For this exercise we calculated the effective hole mass and band gap of 10 crystals that contain barium with r2SCAN, using the unnamed plane-wave code, and collected the results in the table.

```
crystal	structure	hole mass (mₑ)	band gap (eV)
Ba2VSbO6	Amm2	1.70	3.16
BaSrO4	I422	1.34	2.97
Ba3SrO8	Immm	2.85	2.88
Ba2SrS3	Immm	0.61	2.65
Ba4SrO5	I4/m	1.00	2.53
BaCa3Sb2O	I4mm	0.28	1.13
BaPtS3	P6_3/mmc	0.79	0.93
Ba2ZnAsN	P2_1/m	0.31	0.92
BaTiAg2S4	I222	0.35	0.59
Ba2HfTiS6	Fm-3m	0.58	0.31
```

Of the crystals in the table, Ba2VSbO6 has the largest band gap, 3.16 eV, and Ba2HfTiS6 has the smallest, 0.31 eV. Compare the band gap with the effective hole mass: where one is larger, the other is usually larger too. Compare BaCa3Sb2O with Ba2HfTiS6. Although BaCa3Sb2O has the larger band gap of the two (1.13 eV against 0.31 eV), its effective hole mass of 0.28 mₑ is smaller than the 0.58 mₑ of Ba2HfTiS6.